Minimum optical phonon frequency, volume per atom and maximum zone-centre phonon frequency without LO shift of crystals that contain silicon

Below you'll find minimum optical phonon frequency, volume per atom and maximum zone-centre phonon frequency without LO shift of 20 crystals that contain silicon, as calculated with PET-MAD-S 1.6 in UPET.

```
crystal	structure	min. optical phonon at Γ (cm⁻¹)	volume per atom (Å³)	max. phonon at Γ, no LO shift (cm⁻¹)
CoSi	P2_13	185.5	10.489	439.84
Si5SnC6	Pm	138.8	11.248	890.70
Mg2SiSnN4	I-4	235.7	12.213	784.89
VW2MoSi8	P2/m	133.0	13.092	443.65
W3MoSi8	Cmmm	122.9	13.313	443.20
Si2SnO6	C2	112.2	14.256	1065.42
ZrCuSi2	P4/nmm	142.9	15.489	364.95
BSi2As	I-42d	156.3	16.232	733.18
HfTa2NbSi4	Pmm2	-101.7	16.355	403.68
Si2Sn3C3	P3m1	61.8	16.654	642.53
ZrHf2VSi4	Pmm2	-40.8	16.706	381.70
ZrTa3Si2	Pmc2_1	98.3	16.727	382.15
ZrHf2WSi4	Pmm2	-37.3	17.062	384.19
ZrHfSiGe	Pmn2_1	103.0	17.852	336.28
Si5Ge4PbC2	Pm	31.5	18.504	839.65
Zr2SiPb	Pmn2_1	54.7	21.293	343.76
SiGe3	C2/m	67.5	22.144	462.29
SiGe5	P3m1	56.7	22.405	389.07
Si5SnAs8	Pm	-80.0	24.212	436.05
HfSiSn2O8	R3m	-155.3	25.392	1092.64
```

In general, a larger volume per atom goes with a lower minimum optical phonon frequency in this table. SiGe3 goes against this: its volume per atom is larger than that of HfTa2NbSi4 (22.144 Å³ against 16.355 Å³), yet its minimum optical phonon frequency is higher, 67.5 cm⁻¹ against -101.7 cm⁻¹. The same thing happens with SiGe5 and ZrHf2VSi4. Although SiGe5 has a larger volume per atom (22.405 Å³ vs. 16.706 Å³), its minimum optical phonon frequency is higher, with 56.7 cm⁻¹ for SiGe5 against -40.8 cm⁻¹ for ZrHf2VSi4. Mean volume per atom: 20.226 Å³ for the 4 crystals that contain germanium, 16.296 Å³ for all the others.

A negative entry in the phonon table is how an imaginary frequency is usually listed, and an imaginary mode means the structure is not stable in this form.